### Calculated values: minimum direct gap, mean nearest-neighbour distance and formation energy of crystals that contain germanium

This table gives calculated minimum direct gap, mean nearest-neighbour distance and formation energy for 17 crystals that contain germanium. The calculations used PBEsol and were run in Quantum ESPRESSO. Values of the mean atomic mass come from the chemical formula alone and are not outputs of the calculations. Whether every one of these crystals can actually be made is not settled by such calculations. Some are known only on paper.

```
crystal,minimum direct gap (eV),mean nearest-neighbour distance (Å),mean atomic mass (u),formation energy (eV/atom)
Sc2Ge2Te5 (P-3m1),0.684,2.8839,97.02,-0.6756
CsTlGe2Cl6 (P4/mmm),0.514,2.7870,69.53,-1.1534
Y2GeS4 (I-4m2),1.355,2.6887,54.10,-1.5366
TiGe (zinc blende),0.148,2.4942,60.25,0.4743
Mg2GeSnS6 (R3),1.252,2.4455,43.23,-0.7527
Ti2GePbO6 (P4/mmm),1.839,2.0871,47.16,-2.2356
GeSn5N8 (F-43m),0.387,2.0554,55.59,0.0640
TiGeC2 (P3m1),1.369,1.9947,36.13,0.1960
GeC (R3m),3.216,1.9746,42.32,0.3653
ZrTiGe2O6 (I4mm),2.589,1.9442,38.03,-2.2721
Al2GeSnO6 (R3),1.925,1.9378,34.13,-2.1232
TiGeO4 (Cmmm),1.253,1.9126,30.75,-2.4468
Ge2SiN4 (Imma),2.321,1.8957,32.77,-0.4960
Ga4GeO8 (C2/m),2.300,1.8572,36.89,-1.9008
Mg2SiGeN4 (P2_1),3.584,1.8536,25.67,-1.0023
Mg4SiGeO8 (P3m1),3.926,1.8090,23.28,-2.5998
Si3GeO8 (P-4),5.180,1.6355,23.74,-2.5660
```

Values of the mean nearest-neighbour distance extend from 2.8839 Å in the case of Sc2Ge2Te5 to 1.6355 Å in the case of Si3GeO8. In most cases, a crystal with a higher mean atomic mass than another also has the larger mean nearest-neighbour distance of the two.

The tendency does not hold for GeSn5N8 and Mg2GeSnS6: GeSn5N8 has the higher mean atomic mass of the two, 55.59 u against 43.23 u, but its mean nearest-neighbour distance, 2.0554 Å, is smaller than that of Mg2GeSnS6, 2.4455 Å. A further exception is ZrTiGe2O6, whose mean atomic mass of 38.03 u is higher than the 36.13 u of TiGeC2, yet whose mean nearest-neighbour distance of 1.9442 Å is smaller than that of TiGeC2 (1.9947 Å).